# Computed values of maximum gap near the Fermi level, distance to the site's neighbours, change in volume per atom and substitution energy across cadmium-doped crystals

Calculations with r2SCAN in the unnamed plane-wave code were carried out for 9 cadmium-doped crystals. The table gives the resulting maximum gap near the Fermi level, distance to the site's neighbours, change in volume per atom and substitution energy.

| crystal | crystal structure | defect | max. gap near the Fermi level (eV) | mean distance to neighbours (Å) | change in volume (%) | substitution energy (eV) |
|---|---|---|---|---|---|---|
| MgCu2GeTe4 | I-42m | Cd-doped, cell of 32 atoms | 0.506 | 2.81 | 2.9 | -0.078 |
| MgZn3Te4 | Pmm2 | Cd-doped, cell of 32 atoms | 1.903 | 2.81 | 1.3 | 0.048 |
| La2Zn2SbAsO2 | P4mm | Cd-doped, cell of 32 atoms | 0.547 | 2.86 | 1.1 | 0.290 |
| ZnCu2GeS4 | I-42m | Cd-doped, cell of 40 atoms | 0.776 | 2.52 | 1.4 | 0.373 |
| InGaZnO4 | R3m | Cd-doped, cell of 49 atoms | 1.673 | 2.17 | 1.3 | 1.044 |
| MgHgS2 | Cm | Cd-doped, cell of 32 atoms | 1.387 | 2.54 | 0.8 | 1.685 |
| Sc4In3N7 | C2/m | Cd-doped, cell of 28 atoms | 1.690 | 2.39 | 0.4 | 1.884 |
| MgGaInO4 | R3m | Cd-doped, cell of 28 atoms | 2.261 | 2.27 | 0.7 | 3.215 |
| AlIn3N4 | P-43m | Cd-doped, cell of 32 atoms | 0.535 | 2.24 | 2.8 | 5.144 |

Of the crystals in the table, Cd-doped MgGaInO4 has the largest maximum gap near the Fermi level at 2.261 eV, and Cd-doped MgCu2GeTe4 the smallest at 0.506 eV. A larger maximum gap near the Fermi level mostly goes together with a smaller change in volume per atom in this table. One departure from the trend concerns Cd-doped MgZn3Te4 and Cd-doped MgHgS2. With a maximum gap near the Fermi level of 1.903 eV, Cd-doped MgZn3Te4 lies above Cd-doped MgHgS2 at 1.387 eV, but its change in volume per atom, 1.3 %, is larger than that of Cd-doped MgHgS2, 0.8 %. Energies are reported for neutral defects, taking the pure elements as the reservoirs for exchanged atoms.